Calculations with r2SCAN in the unnamed plane-wave code gave the maximum zone-centre phonon frequency without LO shift, elastic constant C33 and minimum direct gap listed here for 10 crystals of space group I4/mmm. Unlike the other columns, the mean atomic mass was fixed by the formula alone.

| crystal | max. phonon at Γ, no LO shift (cm⁻¹) | mean atomic mass (u) | C33 (GPa) | minimum direct gap (eV) |
|---|---|---|---|---|
| Sc2AlN3 | 737.7 | 26.5 | 407.76 | 0.8 |
| YSc2N3 | 604.2 | 36.8 | 377.94 | 0.7 |
| Lu3InN4 | 491.5 | 87.0 | 336.85 | 1.1 |
| Sc3In2N5 | 630.9 | 43.5 | 329.17 | 1.0 |
| Y3InN4 | 476.2 | 54.7 | 295.86 | 1.3 |
| Ba3Sn2O7 | 658.0 | 63.5 | 220.95 | 2.9 |
| Si | 540.7 | 28.1 | 199.89 | 0.6 |
| Cd3Br4F2 | 495.2 | 77.2 | 104.28 | 2.6 |
| Na4LiH5 | 1128.1 | 10.4 | 52.03 | 4.5 |
| Na4LiBr5 | 240.7 | 49.8 | 48.12 | 5.0 |

Where the elastic constant C33 was higher, the minimum direct gap was usually smaller. This did not hold for Lu3InN4 and Si. Lu3InN4 had a higher elastic constant C33 (336.85 GPa, against 199.89 GPa for Si), and yet its minimum direct gap was larger: 1.1 eV against 0.6 eV. Averaged over the 5 crystals that contain nitrogen, the elastic constant C33 was 349.52 GPa, compared with 125.05 GPa for the others.